The table lists the formation energy and mean nearest-neighbour distance of 8 crystals that contain tin, which we calculate with SevenNet-0 in SevenNet 0.13.0. The column of mean atomic masses needs no calculation, since the formula fixes it.

```
crystal      structure  mean atomic mass (u)  formation energy (eV/atom)  mean nearest-neighbour distance (Å)
Hf2SiSnO8         Pmmm                  52.6                     -2.7162                               1.9704
TiSnO4            P312                  38.4                     -2.2025                               1.8474
GeSnO4              C2                  42.6                     -1.4962                               1.8267
BaGaSn4           P3m1                 113.6                     -0.3216                               3.0945
CuAu2Pd3Sn2       Pmm2                 126.8                     -0.2853                               2.8286
AuSn4             Ccce                 134.4                     -0.1030                               2.9260
ScRe6Sn6        P6/mmm                 144.2                      0.1958                               2.8076
SiSn2C             R3m                  69.4                      0.5626                               2.1195
```

GeSnO4 gives the smallest mean nearest-neighbour distance we find in this table, 1.8267 Å, while BaGaSn4 gives the largest mean nearest-neighbour distance, 3.0945 Å. In most cases, a larger mean nearest-neighbour distance goes with a higher mean atomic mass. BaGaSn4 and ScRe6Sn6 go against this tendency: BaGaSn4 has the larger mean nearest-neighbour distance (3.0945 Å against 2.8076 Å), yet its mean atomic mass is lower, 113.6 u against 144.2 u.